**Net spin moment per atom, degree of spin polarisation near the Fermi level and density of states near the Fermi level of crystals that contain iridium**

This table gives net spin moment per atom, degree of spin polarisation near the Fermi level and density of states near the Fermi level for 13 crystals that contain iridium. The values are not measured. They were calculated with PBEsol, using GPAW.

| crystal | net moment per atom (μB) | degree of spin polarisation (%) | DOS within 0.2 eV of the Fermi level (states/eV per atom) |
|---|---|---|---|
| Co6Ir (R-3) | 1.34 | 29 | 1.473 |
| Co5Ir (Cmmm) | 1.32 | 28 | 1.423 |
| Ga3Co2Ir (P4/mmm) | 0.09 | 25 | 0.414 |
| MnInNiIr (F-43m) | 1.10 | 25 | 0.637 |
| Fe3NiPt3Ir (P2/m) | 1.31 | 24 | 0.767 |
| Co2NiIr (P2_1/m) | 0.97 | 21 | 1.268 |
| Al5Ni2IrRu (Pmm2) | 0.10 | 18 | 0.733 |
| Co7Ir3 (P3m1) | 1.14 | 17 | 1.033 |
| Ni2CuIr3 (P3m1) | 0.25 | 14 | 1.334 |
| Mn3Ir3Sn2 (P4mm) | 1.02 | 14 | 0.876 |
| MnAl2Pt4Ir (R-3m) | 0.51 | 9 | 0.587 |
| Al4CoCu2Ir (P4mm) | 0.06 | 5 | 0.312 |
| CrFeIr4Ge2 (R-3m) | 0.86 | 1 | 0.894 |

- The density of states near the Fermi level and the net spin moment per atom tend to rise together: a higher density of states near the Fermi level usually goes with a larger net spin moment per atom.
- The tendency does not hold for Ni2CuIr3 and MnInNiIr. For Ni2CuIr3, the density of states near the Fermi level is 1.334 states/eV per atom and the net spin moment per atom is 0.25 μB. For MnInNiIr, they are 0.637 states/eV per atom and 1.10 μB. So Ni2CuIr3 has the higher density of states near the Fermi level but the smaller net spin moment per atom.
- Co2NiIr and Fe3NiPt3Ir break the tendency too. The density of states near the Fermi level of Co2NiIr is higher, at 1.268 states/eV per atom compared with 0.767 states/eV per atom for Fe3NiPt3Ir, but its net spin moment per atom is smaller, at 0.97 μB compared with 1.31 μB.
- Split the table in two groups. The 3 crystals that contain aluminium have a mean net spin moment per atom of 0.22 μB, and all others have a mean of 0.94 μB.